**Calculated ionisation energy and mean nearest-neighbour distance of single layers**

We calculated the ionisation energy and mean nearest-neighbour distance of 14 single layers with PW91, using VASP. The values are collected below.

```
crystal  ionisation energy (eV)  mean nearest-neighbour distance (Å)
WTe2                       4.77                               2.7419
WTeSe                      4.88                               2.6377
MoTe2                      4.95                               2.7383
AuI                        5.07                               2.6330
GeSn3O4                    5.41                               2.1636
AuBr                       5.47                               2.4891
HfSe2                      5.64                               2.6858
HfSeS                      5.89                               2.5965
CoBrCl                     6.14                               2.4827
PbBr2                      7.05                               3.0707
PbBrCl                     7.17                               2.9729
PbCl2                      7.38                               2.9305
HfO2                       7.95                               2.1044
CdCl2                      8.10                               2.6743
```

In this set, the mean nearest-neighbour distance does not follow the ionisation energy in any clear way.